For 9 crystals that contain selenium, the bulk modulus, volume per atom, maximum zone-centre phonon frequency without LO shift and Poisson's ratio given here were calculated with PET-MAD-S 1.6+D3(BJ), using UPET. Whether each of these crystals can actually be made is not decided by such calculations, and some exist only on paper.

```
crystal,bulk modulus (GPa),volume per atom (Å³),"max. phonon at Γ, no LO shift (cm⁻¹)",Poisson's ratio
W3Se2S4 (Cm),58.9,18.70,416.8,0.2406
Hf4SeS7 (P3m1),35.5,22.70,328.5,0.2315
GeSnSe2S2 (C2/m),38.4,23.23,342.2,0.2754
Al4Se3S (P-6m2),32.0,24.07,457.5,0.2578
Be2HgTe2Se (Imm2),55.9,24.18,495.2,0.2770
Bi6Te3Se4S2 (P-1),33.9,30.11,223.6,0.2754
ZnCd4Te3Se2 (R3m),44.7,30.68,220.0,0.3471
Sb2Te2Se (Cm),29.1,31.09,187.7,0.2485
Cd2HgTe2Se (Imm2),42.9,32.62,167.7,0.3827
```

The Poisson's ratio and the volume per atom tend to rise together: a higher Poisson's ratio usually comes with a larger volume per atom. For Be2HgTe2Se (Poisson's ratio 0.2770, volume per atom 24.18 Å³) and Sb2Te2Se (Poisson's ratio 0.2485, volume per atom 31.09 Å³), the tendency fails: the higher Poisson's ratio belongs to Be2HgTe2Se, yet its volume per atom is smaller. Be2HgTe2Se and Bi6Te3Se4S2 have nearly the same Poisson's ratio, 0.2770 and 0.2754, but clearly different volumes per atom, 24.18 Å³ and 30.11 Å³.